### Crystals that contain calcium: calculated band gap, density, maximum zone-centre phonon frequency without LO shift and volume per atom

The values in the table were obtained from PBE+D3 calculations in Quantum ESPRESSO 7.5 and cover the band gap, density, maximum zone-centre phonon frequency without LO shift and volume per atom of 7 crystals that contain calcium.

| crystal | structure | band gap (eV) | density (g/cm³) | max. phonon at Γ, no LO shift (cm⁻¹) | volume per atom (Å³) |
|---|---|---|---|---|---|
| CaS | rock salt | 2.332 | 2.6 | 225.38 | 22.8 |
| Ca3PN | Pm-3m | 0.774 | 2.7 | 384.84 | 20.5 |
| Ca3AsN | Pm-3m | 0.689 | 3.3 | 363.41 | 21.0 |
| CaHBr | P4/nmm | 3.994 | 3.4 | 1013.85 | 19.6 |
| CaSe | rock salt | 2.019 | 3.8 | 178.41 | 25.8 |
| CaTe | rock salt | 1.440 | 4.4 | 158.11 | 31.8 |
| Ca3BiN | Pm-3m | 0.347 | 5.0 | 300.38 | 22.9 |

Across the table, the volume per atom was generally smaller for crystals whose maximum zone-centre phonon frequency without LO shift was higher. The tendency did not hold for Ca3BiN and CaS. Although the maximum zone-centre phonon frequency without LO shift of Ca3BiN was higher (300.38 cm⁻¹, compared with 225.38 cm⁻¹), its volume per atom came out larger (22.9 Å³, compared with 22.8 Å³). Along the series CaS 225.38 cm⁻¹, CaSe 178.41 cm⁻¹, CaTe 158.11 cm⁻¹, in which one element moved down its group while the rest stayed the same, every step lowered the maximum zone-centre phonon frequency without LO shift. In this set, the maximum zone-centre phonon frequency without LO shift was highest for CaHBr, with 1013.85 cm⁻¹, and lowest for CaTe, with 158.11 cm⁻¹.